Substitution energy and change in volume per atom of point defects in crystals that contain tin

This file covers 8 point defects in crystals that contain tin. Their substitution energy and change in volume per atom are results of calculations with r2SCAN in the unnamed code, not measured values.

| crystal | crystal structure | defect | substitution energy (eV) | change in volume (%) |
|---|---|---|---|---|
| Cu2ZnSnS4 | I-42m | Cd-doped, cell of 40 atoms | 0.37 | 2.63 |
| Mg2SiSnO6 | R3 | Al-doped, cell of 40 atoms | 1.76 | 1.30 |
| MgScGaSnN4 | Pm | S-doped, cell of 32 atoms | 0.05 | 4.38 |
| Nb3Sn | Pm-3n | Mo-doped, cell of 32 atoms | 0.13 | -0.57 |
| Ba3SnO | Pm-3m | P-doped, cell of 35 atoms | 0.15 | -1.49 |
| AuSnSb | P2_13 | Se-doped, cell of 24 atoms | -0.36 | -0.58 |
| Sn3PbTe4 | Cmmm | In-doped, cell of 32 atoms | -0.06 | -0.54 |
| Ge3SnC4 | Pm | Ga-doped, cell of 32 atoms | -0.37 | 0.16 |

Of the crystals listed, S-doped MgScGaSnN4 has the largest change in volume per atom (4.38 %) and P-doped Ba3SnO the smallest (-1.49 %). In this table, the change in volume per atom and the substitution energy show no clear relation.

The energies listed refer to neutral defects, for which atoms are exchanged with the pure elements.